# Table of change in volume per atom, density of states near the Fermi level and distance to the site's neighbours for point defects in crystals that contain boron

Calculations with r2SCAN in VASP 6.6.1 gave the change in volume per atom, density of states near the Fermi level and distance to the site's neighbours shown below for 18 point defects in crystals that contain boron.

| crystal | crystal structure | defect | change in volume (%) | DOS within 0.4 eV of the Fermi level (states/eV per atom) | mean distance to neighbours (Å) |
|---|---|---|---|---|---|
| AlGaInBSb4 | Cm | Pb-doped, cell of 32 atoms | 2.3 | 0.114 | 2.9101 |
| YB6 | Pm-3m | Hf-doped, cell of 56 atoms | -0.6 | 0.119 | 2.9906 |
| AlB2 | P6/mmm | Ga-doped, cell of 72 atoms | 2.5 | 0.121 | 1.9628 |
| OsB2 | Pmmn | 25% C | -0.4 | 0.179 | 1.5945 |
| MgHfB4 | Pmmm | 25% Ti | -1.7 | 0.216 | 2.4660 |
| RuB2 | Pmmn | Fe-doped, cell of 24 atoms | -1.8 | 0.253 | 2.1263 |
| ReB2 | P6_3/mmc | 25% P | 12.4 | 0.309 | 2.0032 |
| TaB2 | P6/mmm | Pb-doped, cell of 24 atoms | 5.9 | 0.347 | 2.5821 |
| WB2 | P6_3/mmc | 12.5% Al | 11.5 | 0.388 | 2.1455 |
| Pd3B | Pnma | 25% C | 0.1 | 0.395 | 2.1387 |
| LaNiBN | P4/nmm | Zn-doped, cell of 32 atoms | 1.2 | 0.411 | 2.2136 |
| V5SiB2 | I4/mcm | 5% Nb | 1.7 | 0.441 | 2.5740 |
| MoB2 | P6/mmm | 5.56% Nb | 0.5 | 0.446 | 2.4287 |
| RuRe2B2 | P4/mbm | 25% W | 0.9 | 0.506 | 2.6527 |
| YRu3B2 | P6/mmm | 16.7% P | 3.2 | 0.539 | 2.2957 |
| Ni2B | I4/mcm | Zn-doped, cell of 24 atoms | 1.4 | 0.556 | 2.4832 |
| LaRh3B | Pm-3m | 25% Al | 5.4 | 0.633 | 2.3350 |
| Mn2B | I4/mcm | C-doped, cell of 24 atoms | -0.4 | 0.980 | 2.1224 |

The data give no clear link between the change in volume per atom and the distance to the site's neighbours. The distance to the site's neighbours ranges from 1.5945 Å for OsB2 with 25% C to 2.9906 Å for Hf-doped YB6.